## Calculated density of states near the Fermi level and substitution energy for titanium-doped crystals that contain carbon

For 7 titanium-doped crystals that contain carbon, we calculated the density of states near the Fermi level and substitution energy with PBEsol, using VASP 6.6.1. The results are given below.

```
crystal   crystal structure                                                               defect  DOS within 0.4 eV of the Fermi level (states/eV per atom)  substitution energy (eV)
TaNb2C3               P-3m1                                           Ti-doped, cell of 24 atoms                                                       0.34                     −0.78
VC                rock salt                                           Ti-doped, cell of 32 atoms                                                       0.54                     −0.78
ZrNbC2                 R-3m                                           Ti-doped, cell of 28 atoms                                                       0.29                     −0.32
Hf2CO                  R-3m                                           Ti-doped, cell of 28 atoms                                                       0.28                      0.08
Zr2TaC2N             I4/mmm                                           Ti-doped, cell of 30 atoms                                                       0.29                      0.16
ZrHfCN                  R3m                                           Ti-doped, cell of 28 atoms                                                       0.25                      0.44
Zr3HfC4                Cmmm  Ti-doped, −2.4% biaxial strain in the (110) plane, cell of 32 atoms                                                       0.15                      0.55
```

The mean substitution energy is 0.36 eV among the 3 crystals that contain hafnium and −0.43 eV among the rest. The density of states near the Fermi level mostly decreases as the substitution energy increases. Compared with Ti-doped Hf2CO, Ti-doped Zr2TaC2N has a higher substitution energy (0.16 eV against 0.08 eV) but a higher density of states near the Fermi level (0.29 states/eV per atom against 0.28 states/eV per atom), contrary to the trend. Defect energies are for neutral defects, with atoms exchanged with the pure elements.